The table below lists the mean nearest-neighbour distance, density and formation energy of 13 crystals of space group P4mm. All values were calculated with PET-OMAD-S in UPET.

```
crystal     mean nearest-neighbour distance (Å)  density (g/cm³)  formation energy (eV/atom)
Mg2ZnGeS4                                 2.558             3.75                       −0.94
Hf2HgN2                                   2.166            10.52                       −0.90
Y3GaIn2N6                                 2.223             6.86                       −0.86
TiAlPt2                                   2.568            12.48                       −0.83
SrHfSb2Te2                                3.044             7.70                       −0.78
Y3In2BN6                                  2.001             6.32                       −0.62
BaCd2AsP                                  2.749             5.35                       −0.49
CaSc2Ge2                                  2.682             3.12                       −0.44
BaTiAg2Sb4                                2.933             7.44                       −0.34
InAuSn2                                   3.054             9.80                       −0.06
CuAu2Sn                                   2.680            13.90                       −0.03
In3AsP2                                   2.583             6.16                       −0.03
MgTaOs2C4                                 1.751            11.36                        0.56
```

Among these crystals the density is highest for CuAu2Sn and lowest for CaSc2Ge2, with values of 13.90 g/cm³ and 3.12 g/cm³. No clear connection between the formation energy and the density can be seen in these data.